The table reports volume per atom, formation energy and effective electron mass for 6 crystals that contain germanium. These values were not measured but calculated, with LDA in VASP 6.6.1. The mean atomic mass listed in the table is obtained from the formula alone, not from the calculations.

| crystal | volume per atom (Å³) | mean atomic mass (u) | formation energy (eV/atom) | electron mass (mₑ) |
|---|---|---|---|---|
| HfGeO4 (I4_1/amd) | 11.40 | 52.5 | -2.9717 | 0.462 |
| LaNbSiGeO8 (I-4m2) | 11.92 | 38.4 | -2.9159 | 2.568 |
| ZrGeO4 (P2_1) | 10.35 | 38.0 | -2.8757 | 0.598 |
| ZrTiGe2O6 (P4/mmm) | 12.32 | 38.0 | -2.3409 | 0.257 |
| MgGeO3 (P4mm) | 10.91 | 29.0 | -2.2512 | 0.255 |
| CsGe3P3 (Pmc2_1) | 26.00 | 63.4 | -0.2076 | 0.446 |

Values of the effective electron mass range from 0.255 mₑ for MgGeO3 to 2.568 mₑ for LaNbSiGeO8. Crystals with a larger effective electron mass tend to have a lower formation energy. One deviation is seen for LaNbSiGeO8 compared with HfGeO4: the effective electron mass is larger for LaNbSiGeO8 (2.568 mₑ) than for HfGeO4 (0.462 mₑ), whereas the formation energy of LaNbSiGeO8 (-2.9159 eV/atom) is higher than that of HfGeO4 (-2.9717 eV/atom).